This table covers 9 crystals that contain phosphorus. Their band gap, mean nearest-neighbour distance and density come from revPBE+D3(BJ) calculations run in CP2K 2026.2.

| crystal | structure | band gap (eV) | mean nearest-neighbour distance (Å) | density (g/cm³) |
|---|---|---|---|---|
| In2PBr | Pmn2_1 | 0.88 | 2.65 | 5.274 |
| In4SbAs2P | Cm | 0.00 | 2.62 | 5.462 |
| GaIn3P4 | Amm2 | 0.66 | 2.45 | 4.656 |
| Ga2AsP | P-4m2 | 1.16 | 2.38 | 4.806 |
| Al3As2P | Imm2 | 1.55 | 2.38 | 3.389 |
| Zn2GeP2Cl2 | C2 | 0.42 | 2.31 | 3.691 |
| InB2AsP2 | P3m1 | 0.00 | 2.08 | 4.858 |
| Al2PN | R3m | 0.00 | 2.01 | 2.841 |
| AlB6P7 | R3m | 0.00 | 1.96 | 3.020 |

The largest mean nearest-neighbour distance in the table belongs to In2PBr, at 2.65 Å, and the smallest to AlB6P7, at 1.96 Å. In most pairs, the crystal with the larger mean nearest-neighbour distance also has the higher density. The tendency fails for Al3As2P and InB2AsP2. Although Al3As2P has the larger mean nearest-neighbour distance, 2.38 Å against 2.08 Å, its density of 3.389 g/cm³ is lower than the 4.858 g/cm³ of InB2AsP2.